Computed band gap and electron affinity of films with (110) faces that contain sulfur

We consider 9 films with (110) faces that contain sulfur. Their band gap and electron affinity were computed in VASP at the r2SCAN level and are listed below.

| crystal | crystal structure | film | band gap (eV) | electron affinity (eV) |
|---|---|---|---|---|
| Ga2GeS(110) | I-42d | 4.0 Å | 1.7 | 3.6 |
| Li2S(110) | antifluorite | 16.1 Å | 4.0 | 1.7 |
| CdHgS2(110) | Pmn2_1 | 14.6 Å | 1.2 | 4.7 |
| Sr2SeS(110) | P4/mmm | 15.5 Å | 2.8 | 2.0 |
| Cd2SeS(110) | – | 9 Å, S at the surface | 1.8 | 4.4 |
| HfSnS4(110) | Imma | 7.8 Å | 1.2 | 5.2 |
| Cd3SeS2(110) | Cmc2_1 | 18.8 Å | 1.8 | 4.4 |
| Mg2SeS(110) | P4/mmm | 5.3 Å | 3.5 | 2.5 |
| SrS(110) | rock salt | 8.5 Å | 2.8 | 1.6 |

Of the crystals listed, 3 contain cadmium. Their mean band gap is 1.6 eV. The mean for the remainder is 2.7 eV. An inverse trend is visible. Crystals with a larger band gap mostly show a smaller electron affinity. Compare Cd2SeS(110) and Ga2GeS(110). The band gap of Cd2SeS(110) is larger, at 1.8 eV against 1.7 eV. Yet its electron affinity is larger: 4.4 eV against 3.6 eV.